A look at electron affinity, energy above the bulk, effective hole mass and ionisation energy in sheets that contain sulfur

Here are 6 sheets that contain sulfur, with their electron affinity, energy above the bulk, effective hole mass and ionisation energy as calculated with r2SCAN+rVV10 using VASP.

```
crystal,form,electron affinity (eV),energy above the bulk (J/m²),hole mass (mₑ),ionisation energy (eV)
MgSnP2S6,single layer,3.713,0.23,0.83,5.8
SnPS3,single layer,4.041,0.23,0.47,5.9
BiSbTe2S,single layer,4.355,0.30,0.29,5.3
GaInS2,2 layers,4.494,0.26,6.39,6.5
Mo2SeS3,2 layers,4.519,0.38,1.33,5.9
SnS2,2 layers,5.182,0.27,0.44,7.1
```

As a rule, energy above the bulk and electron affinity rise together in this table. Not every pair fits. With an energy above the bulk of 0.30 J/m², BiSbTe2S is ahead of GaInS2 at 0.26 J/m², but its electron affinity of 4.355 eV is smaller than the 4.494 eV of GaInS2.